For 10 point defects in crystals that contain oxygen, the maximum atomic spin moment, substitution energy and change in volume per atom were calculated with r2SCAN+rVV10 in the unnamed code and are given below.

\begin{tabular}{lrrrrr}
\hline
crystal & crystal structure & defect & max. spin moment of an atom (μB) & substitution energy (eV) & change in volume (\%) \\
\hline
PbTiO3 & P4mm & C-doped, cell of 30 atoms & 0.92 & 8.1 & 1.35 \\
ZnO & wurtzite & Pd-doped, cell of 36 atoms & 1.15 & 4.5 & 1.34 \\
LiO & P6\_3/mmc & Fe-doped, cell of 72 atoms & 3.38 & 3.0 & 0.70 \\
TiO2 & rutile & Mo-doped, cell of 48 atoms & 1.06 & 4.2 & 0.65 \\
Y2O3 & C2/m & Sn-doped, cell of 30 atoms & 0.17 & 6.8 & 0.38 \\
ZnAl2O4 & spinel & Ni-doped, cell of 56 atoms & 0.95 & 6.0 & 0.22 \\
Ga4CdO7 & C2/c & Ni-doped, cell of 24 atoms & 1.96 & 3.6 & -0.04 \\
BiVO4 & I4\_1/a & Ge-doped, cell of 24 atoms & 0.14 & 1.9 & -1.31 \\
IrO2 & P4\_2/mnm & Mn-doped, cell of 24 atoms & 2.57 & -3.0 & -1.46 \\
PbO2 & Pa-3 & Al-doped, cell of 48 atoms & 0.49 & -3.4 & -2.63 \\
\hline
\end{tabular}

The largest change in volume per atom belongs to C-doped PbTiO3 and the smallest change in volume per atom to Al-doped PbO2. A larger change in volume per atom mostly goes with a higher substitution energy. Fe-doped LiO and Ni-doped ZnAl2O4 do not follow this: Fe-doped LiO has the larger change in volume per atom (0.70 % against 0.22 %), but its substitution energy is lower (3.0 eV against 6.0 eV).